Density, maximum atomic spin moment and mean nearest-neighbour distance of crystals of three elements

We look at 13 crystals of three elements. The table gives their density, maximum atomic spin moment and mean nearest-neighbour distance. The values were calculated in Quantum ESPRESSO with PBE.

```json
[
  {"crystal": "MnClF (half-Heusler)", "density (g/cm³)": 3.67, "max. spin moment of an atom (μB)": 4.443, "mean nearest-neighbour distance (Å)": 2.52},
  {"crystal": "MnNiCl4 (Cmmm)", "density (g/cm³)": 3.41, "max. spin moment of an atom (μB)": 4.182, "mean nearest-neighbour distance (Å)": 2.44},
  {"crystal": "YMn2O4 (R-3m)", "density (g/cm³)": 4.83, "max. spin moment of an atom (μB)": 3.943, "mean nearest-neighbour distance (Å)": 2.07},
  {"crystal": "LiFeF4 (Cmmm)", "density (g/cm³)": 3.34, "max. spin moment of an atom (μB)": 3.889, "mean nearest-neighbour distance (Å)": 1.96},
  {"crystal": "MnAl2O4 (spinel)", "density (g/cm³)": 4.06, "max. spin moment of an atom (μB)": 3.878, "mean nearest-neighbour distance (Å)": 1.96},
  {"crystal": "CrFeO3 (R32)", "density (g/cm³)": 5.20, "max. spin moment of an atom (μB)": 3.463, "mean nearest-neighbour distance (Å)": 1.95},
  {"crystal": "FeAuPd6 (P4/mmm)", "density (g/cm³)": 12.05, "max. spin moment of an atom (μB)": 3.374, "mean nearest-neighbour distance (Å)": 2.74},
  {"crystal": "TiFeSb4 (I422)", "density (g/cm³)": 7.72, "max. spin moment of an atom (μB)": 2.413, "mean nearest-neighbour distance (Å)": 2.88},
  {"crystal": "AlCoIr2 (P-3m1)", "density (g/cm³)": 14.32, "max. spin moment of an atom (μB)": 1.870, "mean nearest-neighbour distance (Å)": 2.60},
  {"crystal": "Co2Cu2Ag (R3m)", "density (g/cm³)": 9.13, "max. spin moment of an atom (μB)": 1.833, "mean nearest-neighbour distance (Å)": 2.55},
  {"crystal": "Co2NiRu (Pmm2)", "density (g/cm³)": 9.84, "max. spin moment of an atom (μB)": 1.827, "mean nearest-neighbour distance (Å)": 2.53},
  {"crystal": "Ni2AuIr (Pmmm)", "density (g/cm³)": 15.43, "max. spin moment of an atom (μB)": 0.428, "mean nearest-neighbour distance (Å)": 2.58},
  {"crystal": "CdCuO2 (R3m)", "density (g/cm³)": 6.09, "max. spin moment of an atom (μB)": 0.331, "mean nearest-neighbour distance (Å)": 2.04}
]
```

There is a trend. A larger maximum atomic spin moment tends to go with a lower density. Not every pair follows the trend. Take FeAuPd6 and CdCuO2, with a maximum atomic spin moment of 3.374 μB and 0.331 μB. The density values are 12.05 g/cm³ and 6.09 g/cm³. So the density of FeAuPd6 is higher, against the trend. Another exception is MnClF compared with LiFeF4. Its maximum atomic spin moment is larger: 4.443 μB, while LiFeF4 has 3.889 μB. Still, its density of 3.67 g/cm³ is higher than the 3.34 g/cm³ of LiFeF4. Take the 4 crystals that contain manganese. Their maximum atomic spin moment is 4.112 μB on average. The remaining crystals average 2.159 μB. Of all the crystals, MnClF has the largest maximum atomic spin moment. It is 4.443 μB. At the other end stands CdCuO2, with 0.331 μB.